## Band gap, density, maximum zone-centre phonon frequency without LO shift and minimum optical phonon frequency for a set of crystals that contain cadmium

This table lists the band gap, density, maximum zone-centre phonon frequency without LO shift and minimum optical phonon frequency of 16 crystals that contain cadmium, which I calculated with HSE06 in the unnamed code.

| crystal | band gap (eV) | density (g/cm³) | max. phonon at Γ, no LO shift (cm⁻¹) | min. optical phonon at Γ (cm⁻¹) |
|---|---|---|---|---|
| CdCN2 (R-3m) | 3.647 | 4.75 | 2056 | 179.1 |
| CdO2 (Pa-3) | 3.063 | 6.38 | 950 | 87.7 |
| In2CdSiO6 (R-3) | 2.866 | 6.83 | 746 | 99.4 |
| Lu2CdSiO6 (R-3) | 4.823 | 8.44 | 744 | 109.1 |
| Y2CdSiO6 (R-3) | 5.223 | 5.92 | 743 | 129.0 |
| La2CdSiO6 (R-3) | 5.508 | 6.96 | 740 | 94.4 |
| CdCu2SiS4 (Pmn2_1) | 2.340 | 4.22 | 531 | 54.3 |
| Cd2Si2AsP3 (C2) | 1.919 | 4.26 | 487 | 65.3 |
| SrCd3O4 (Pm-3m) | 1.002 | 7.25 | 444 | 97.0 |
| CaCd3O4 (Pm-3m) | 1.228 | 6.95 | 403 | 102.9 |
| CdGeP2 (I-42d) | 1.667 | 4.56 | 393 | 66.9 |
| Cd3HgO4 (Pm-3m) | 0.000 | 9.35 | 379 | 80.4 |
| CdCu2SiTe4 (Aem2) | 0.000 | 5.64 | 365 | 33.4 |
| MgCd2HgSe4 (I-42m) | 1.554 | 5.59 | 278 | 38.2 |
| MgCdS2 (P4/mmm) | 1.228 | 4.37 | 275 | 82.7 |
| CdSnSe2 (P4/mmm) | 0.000 | 6.47 | 118 | 24.1 |

As a rule, the minimum optical phonon frequency is higher where the maximum zone-centre phonon frequency without LO shift is higher, though not in every case. Against this tendency, the minimum optical phonon frequency of CdO2 (87.7 cm⁻¹) is lower than that of CaCd3O4 (102.9 cm⁻¹), although CdO2 has a higher maximum zone-centre phonon frequency without LO shift (950 cm⁻¹ against 403 cm⁻¹). In this table CdCN2 reaches the highest minimum optical phonon frequency, 179.1 cm⁻¹, while CdSnSe2 has the lowest minimum optical phonon frequency, 24.1 cm⁻¹.